We calculated longitudinal speed of sound, transverse speed of sound and Young's modulus for 11 crystals of space group Cc. The runs used MACE-MPA-0 in MACE. Results are in the table.

| crystal | longitudinal speed of sound (km/s) | transverse speed of sound (km/s) | Young's modulus (GPa) |
|---|---|---|---|
| In2PbO4 | 2.9 | 1.537 | 37.8 |
| Ca2MgSe3 | 3.9 | 1.544 | 19.4 |
| Ca2MgTe3 | 3.5 | 1.555 | 21.8 |
| MnAgAsS3 | 3.5 | 1.656 | 30.8 |
| YNbMn2O6 | 5.4 | 2.287 | 66.0 |
| Ca2MgS3 | 5.4 | 2.307 | 28.8 |
| Ge2PNO | 4.8 | 2.789 | 77.7 |
| SiGeCSO | 5.3 | 3.206 | 77.9 |
| Si3Sn3N8 | 6.7 | 3.501 | 154.4 |
| Al2Ga2CO4 | 6.5 | 3.609 | 125.4 |
| ScAl2N3 | 8.8 | 4.832 | 202.6 |

The trend is positive. Crystals whose Young's modulus is higher usually show a higher transverse speed of sound. In2PbO4 and Ca2MgTe3 do not fit. With 37.8 GPa against 21.8 GPa, In2PbO4 has the higher Young's modulus. Its transverse speed of sound, 1.537 km/s, is nonetheless lower than that of Ca2MgTe3, 1.555 km/s. Mean Young's modulus: 144.9 GPa for the 3 crystals that contain nitrogen, 51.0 GPa for the rest. The Young's modulus neither rises nor falls all the way down the group: Ca2MgS3 28.8 GPa, Ca2MgSe3 19.4 GPa, Ca2MgTe3 21.8 GPa. ScAl2N3 has the highest Young's modulus in the table, at 202.6 GPa. Ca2MgSe3 has the lowest, at 19.4 GPa.